Collected here are 19 point defects in crystals that contain germanium together with their change in volume per atom and distance to the site's neighbours, as calculated in the unnamed plane-wave code with r2SCAN+rVV10.

<table>
<tr><th>crystal</th><th>crystal structure</th><th>defect</th><th>change in volume (%)</th><th>mean distance to neighbours (Å)</th></tr>
<tr><td>NiRuSiGe</td><td>P2_1</td><td>12.5% Au</td><td>1.477</td><td>2.7402</td></tr>
<tr><td>CdGeAs2</td><td>I-42d</td><td>In-doped, cell of 40 atoms</td><td>0.965</td><td>2.6559</td></tr>
<tr><td>Cr3Ge</td><td>Pm-3n</td><td>8.33% V</td><td>0.879</td><td>2.6480</td></tr>
<tr><td>GeSeS</td><td>P-3m1</td><td>In-doped, cell of 24 atoms</td><td>0.842</td><td>2.5707</td></tr>
<tr><td>Ag2HgGeTe3S</td><td>Cm</td><td>As-doped, cell of 32 atoms</td><td>0.590</td><td>2.4754</td></tr>
<tr><td>Si5Ge7Sn2</td><td>R3m</td><td>Al-doped, cell of 42 atoms</td><td>0.288</td><td>2.4646</td></tr>
<tr><td>Si2GeSn</td><td>Pm</td><td>Pb-doped, +1.5% biaxial strain in the (010) plane, cell of 32 atoms</td><td>0.216</td><td>2.6543</td></tr>
<tr><td>NiPdGe</td><td>P4/nmm</td><td>12.5% Fe</td><td>0.088</td><td>2.5917</td></tr>
<tr><td>MnGe2Te4</td><td>R-3m</td><td>Fe-doped, cell of 28 atoms</td><td>-0.651</td><td>2.7365</td></tr>
<tr><td>Ge2Sb2Te5</td><td>P-3m1</td><td>12.5% Pb</td><td>-0.668</td><td>3.1659</td></tr>
<tr><td>GeSn</td><td>wurtzite</td><td>25% P</td><td>-0.901</td><td>2.5940</td></tr>
<tr><td>Ge2SnPbSe4</td><td>Pm</td><td>25% Cl, +2.25% biaxial strain in the (001) plane</td><td>-1.220</td><td>2.8830</td></tr>
<tr><td>Si2Ge</td><td>P3m1</td><td>B-doped, cell of 54 atoms</td><td>-1.678</td><td>2.0870</td></tr>
<tr><td>GeBi2Te4</td><td>R-3m</td><td>Zn-doped, cell of 28 atoms</td><td>-1.814</td><td>3.2982</td></tr>
<tr><td>GeSb4Te7</td><td>P-3m1</td><td>Si-doped, cell of 48 atoms</td><td>-1.837</td><td>2.9675</td></tr>
<tr><td>GeSb2Te2Se2</td><td>R3m</td><td>25% As</td><td>-2.098</td><td>2.7315</td></tr>
<tr><td>Ge2SeS</td><td>Pm</td><td>25% As</td><td>-2.233</td><td>2.4942</td></tr>
<tr><td>GeSe</td><td>Pnma</td><td>25% Nb</td><td>-4.394</td><td>2.5519</td></tr>
<tr><td>GeS</td><td>Pnma</td><td>25% Si</td><td>-10.099</td><td>2.5957</td></tr>
</table>

The largest change in volume per atom belongs to NiRuSiGe with 12.5% Au (1.477 %) and the smallest to GeS with 25% Si (-10.099 %). The distance to the site's neighbours does not follow the change in volume per atom in any clear way here.